For 10 crystals that contain germanium, the band gaps were calculated with LDA, using SIESTA, and are summarised in the table. Structures relaxed previously with rVV10 were used for these calculations. The mean atomic mass follows directly from the formula of each crystal and is not a calculated result.

```
crystal            mean atomic mass (u)  band gap (eV)
GeO (Cmce)                         44.3          1.712
Ge2SeS (Amm2)                      64.1          0.635
Cr2SiGeSe6 (R3)                    67.9          0.526
Sc2Ge2Se5 (P-3m1)                  70.0          0.861
PtGeSe2S2 (P2/m)                   81.6          0.217
Cr2SiGeTe6 (R3)                    97.0          0.254
GeTe (rock salt)                  100.1          0.478
VGe2SbTe5 (P3m1)                  106.2          0.000
GaGe2SbTe5 (P3m1)                 108.3          0.000
GaGe2BiTe5 (P3m1)                 118.0          0.000
```

A higher mean atomic mass mostly goes with a smaller band gap. An exception is seen for GeTe and PtGeSe2S2: GeTe has the higher mean atomic mass of the two (100.1 u against 81.6 u), yet its band gap is larger (0.478 eV against 0.217 eV). The 5 crystals that contain tellurium have a mean band gap of 0.146 eV, the others one of 0.790 eV.

These results do not show that every crystal listed can be made. Some of them exist only on paper.